For 15 crystals that contain cobalt, the table lists net spin moments per atom as calculated at the PBE level in Quantum ESPRESSO 7.5. The crystal structures were relaxed beforehand with PBEsol. Unlike the other columns, the mean atomic mass is fixed by the formula.

```
crystal	mean atomic mass (u)	net moment per atom (μB)
MnCoPdPt5 (Pmm2)	149.5	0.833
Ta2Co (antifluorite)	140.3	0.207
ZnCoTe2 (R3m)	94.9	0.430
Co2Rh2Ru (I4/mmm)	85.0	0.752
CoRh (Amm2)	80.9	1.043
CoNi2Pd2 (R3m)	77.8	0.751
TiNbCoRu (Imma)	75.2	0.385
Co2NiAg (R3m)	71.1	0.993
Co2Cu (P-3m1)	60.5	1.051
VCo6Si3Ge3 (P6mm)	54.4	0.052
TiCo6Si3Ge3 (P6mm)	54.1	0.001
AlCo2Ni (C2/m)	50.9	0.726
MnFe3Co4P4 (Pm)	48.5	0.743
FeCoO2 (P3m1)	36.7	1.727
CrCoO4 (Cmcm)	29.2	0.117
```

FeCoO2 has the largest net spin moment per atom in the table, at 1.727 μB, and TiCo6Si3Ge3 the smallest, at 0.001 μB. For these crystals, net spin moment per atom and mean atomic mass appear unrelated.